## Crystals that contain niobium: volume per atom, Young's modulus and density

Here you find calculated volume per atom, Young's modulus and density for 10 crystals that contain niobium. The method is PET-OMat-S, and the program is UPET. The column with mean atomic mass is not a result of the calculations. It follows directly from the formula.

```
crystal       structure  volume per atom (Å³)  mean atomic mass (u)  Young's modulus (GPa)  density (g/cm³)
Li3NbTe2S2         Cmm2                26.720                  54.1                   19.9            3.364
NbAl2Co8Ag         P3m1                12.441                  60.5                  151.0            8.078
TiNbAl12W2       I4/mmm                15.529                  52.0                  197.6            5.562
HfTiNb2O8          Pmmm                12.068                  45.0                  212.8            6.194
Ti3NbSi8             Cm                14.574                  38.4                  222.3            4.379
TiTaNbCo9          Amm2                11.845                  71.0                  279.8            9.955
ZrHf3Nb2C3N3         Pm                11.883                  74.2                  375.2           10.371
TaNb3C4           Pm-3m                11.377                  63.5                  403.7            9.263
TaNb2C3            Immm                11.365                  67.1                  421.5            9.809
HfNbC2             C2/c                11.923                  73.9                  429.5           10.286
```

Crystals with a higher Young's modulus tend to have a smaller volume per atom. The trend is not strict. For HfNbC2 the Young's modulus is 429.5 GPa, for TiTaNbCo9 it is 279.8 GPa. So HfNbC2 has the higher Young's modulus. But the volume per atom of HfNbC2 (11.923 Å³) is larger than that of TiTaNbCo9 (11.845 Å³).